**Crystals that contain aluminium: formation energy and volume per atom**

Calculations with PET-OMAD-S, carried out in UPET 0.3.1, provide the formation energy and volume per atom of the 14 crystals that contain aluminium listed in the table below. Whereas the other quantities were calculated, the mean atomic mass is fixed by the chemical formula.

| crystal | structure | formation energy (eV/atom) | mean atomic mass (u) | volume per atom (Å³) |
|---|---|---|---|---|
| Al2Ga3As5 | R3m | −0.3570 | 64 | 22.809 |
| AlGa7As8 | P3m1 | −0.3218 | 70 | 22.744 |
| LaAl2Ge2 | P-3m1 | −0.4851 | 68 | 21.949 |
| Al6AsP5 | R3 | −0.5402 | 33 | 20.842 |
| Al2AsP | P2_13 | −0.3659 | 40 | 19.765 |
| Y2Al2SiGe | C2/m | −0.7004 | 55 | 19.458 |
| Zr4AlGe | P-6m2 | −0.5183 | 77 | 19.385 |
| Al4SbP2N | P-4m2 | −0.4398 | 38 | 18.934 |
| Hf2AlRu3 | P-3m1 | −0.7688 | 115 | 15.372 |
| V2AlRe | Heusler | −0.1898 | 79 | 13.583 |
| Al3Ga3InN7 | Cm | −0.8675 | 36 | 11.504 |
| YSc2AlN4 | P1 | −1.7031 | 33 | 11.381 |
| ScAl3N4 | Cm | −1.5052 | 23 | 11.337 |
| Al3P3N8 | R-3m | −0.8198 | 20 | 8.344 |

Of the crystals in the table, V2AlRe has the highest formation energy (−0.1898 eV/atom) and YSc2AlN4 the lowest (−1.7031 eV/atom). As a general tendency, rather than a rule, the crystals with a higher formation energy are also those with a larger volume per atom. Compared with Al6AsP5, V2AlRe has the higher formation energy (−0.1898 eV/atom against −0.5402 eV/atom) and nevertheless the smaller volume per atom (13.583 Å³ against 20.842 Å³), contrary to the tendency.